## The minimum optical phonon frequency, longitudinal speed of sound, transverse speed of sound and volume per atom of crystals of space group Pm

My calculations with MACE-MPA-0 in MACE 0.3.16 gave the minimum optical phonon frequency, longitudinal speed of sound, transverse speed of sound and volume per atom of the 11 crystals of space group Pm shown in the table.

| crystal | min. optical phonon at Γ (cm⁻¹) | longitudinal speed of sound (km/s) | transverse speed of sound (km/s) | volume per atom (Å³) |
|---|---|---|---|---|
| Ti4Ni3IrSi4 | 104.02 | 6.42 | 3.5 | 13.6 |
| TiInH2O4 | 134.16 | 6.29 | 3.5 | 9.7 |
| VNi3Si4 | 127.84 | 6.28 | 3.2 | 12.5 |
| HfNb3Si3Ge | 85.82 | 6.13 | 3.3 | 16.1 |
| TiCo2PtSi4 | 95.14 | 5.53 | 2.7 | 13.5 |
| Ni3RuSiGe3 | 100.82 | 5.31 | 2.8 | 13.7 |
| Mg3Zn4CdS8 | 42.49 | 5.25 | 2.6 | 22.0 |
| Ga6As4PN | 53.34 | 4.78 | 2.6 | 21.0 |
| Mg3Zn5Te8 | 39.42 | 3.74 | 1.9 | 31.7 |
| Pt5IrSiGe2 | 25.36 | 3.63 | 1.4 | 15.4 |
| TiNbTe2Se2 | 74.56 | 2.64 | 1.6 | 27.2 |

As far as I can see, the minimum optical phonon frequency tends to be lower where the volume per atom is larger, with some exceptions. An example that breaks the pattern is TiNbTe2Se2 compared with Pt5IrSiGe2. Its volume per atom (27.2 Å³) is larger than that of Pt5IrSiGe2 (15.4 Å³), and still its minimum optical phonon frequency (74.56 cm⁻¹) is higher than the 25.36 cm⁻¹ of Pt5IrSiGe2. I found the largest volume per atom for Mg3Zn5Te8, at 31.7 Å³, while the smallest belongs to TiInH2O4, at 9.7 Å³. If I only take the 6 crystals that contain silicon, the mean volume per atom is 14.1 Å³. The other crystals give a mean of 22.3 Å³.